This page gathers minimum direct gaps for 13 crystals that contain zirconium. None of these numbers are measured. They come from PBE calculations run in VASP. Before running these calculations, we relaxed all structures with LDA. The mean atomic mass does not come out of the calculations but follows from the chemical formula.

| crystal | mean atomic mass (u) | minimum direct gap (eV) |
|---|---|---|
| Zr3HfS8 (P-4m2) | 59 | 0.8 |
| ZrSiGe2O8 (C2/m) | 33 | 2.5 |
| Zr3HfSe8 (P-4m2) | 90 | 0.3 |
| ZrO2 (P2_1/c) | 41 | 3.8 |
| ZrTiPb2O6 (Amm2) | 65 | 2.2 |
| ZrTiPb2O6 (Pmm2) | 65 | 2.3 |
| BaSrZr2O6 (Amm2) | 50 | 3.6 |
| BaSrZrSnO6 (F-43m) | 53 | 4.8 |
| Zr3HfO8 (P-4m2) | 48 | 4.2 |
| ZrSi7C8 (P3m1) | 24 | 1.1 |
| Zr2SiGeO8 (I-4) | 34 | 4.4 |
| Zr3Si5C8 (P-4) | 32 | 0.4 |
| ZrTi3O8 (Cmmm) | 30 | 2.1 |

The largest minimum direct gap in the table belongs to BaSrZrSnO6 (4.8 eV). The smallest minimum direct gap belongs to Zr3HfSe8 (0.3 eV). Knowing the mean atomic mass of one of these crystals tells you little about its minimum direct gap. Here is a clean group trend in minimum direct gap, decreasing at every step: Zr3HfO8 4.2 eV, Zr3HfS8 0.8 eV, Zr3HfSe8 0.3 eV.